## Young's modulus, elastic constant C44 and elastic constant C12 for a set of crystals of space group Fm-3m

We start with a table of 7 crystals of space group Fm-3m. Its columns show the Young's modulus, elastic constant C44 and elastic constant C12, each calculated with Quantum ESPRESSO at the PBEsol level.

\begin{tabular}{lrrr}
\hline
crystal & Young's modulus (GPa) & C44 (GPa) & C12 (GPa) \\
\hline
KLaTi2O6 & 285.85 & 108.2 & 112 \\
Ca2FeH6 & 112.78 & 41.4 & 26 \\
Li3Bi & 55.15 & 43.3 & 24 \\
Ba2MgWSe6 & 43.77 & 15.9 & 47 \\
Na3Sb & 30.44 & 26.4 & 21 \\
K3Sb & 20.28 & 16.3 & 14 \\
Rb2PtH6 & 19.48 & 7.6 & 11 \\
\hline
\end{tabular}

Broadly speaking, where the Young's modulus is higher, the elastic constant C12 is higher as well. Compare Ca2FeH6 with Ba2MgWSe6. Although Ca2FeH6 has the higher Young's modulus of the two (112.78 GPa and 43.77 GPa), its elastic constant C12 of 26 GPa is lower than the 47 GPa of Ba2MgWSe6. The elastic constant C12 ranges from 11 GPa for Rb2PtH6 up to 112 GPa for KLaTi2O6.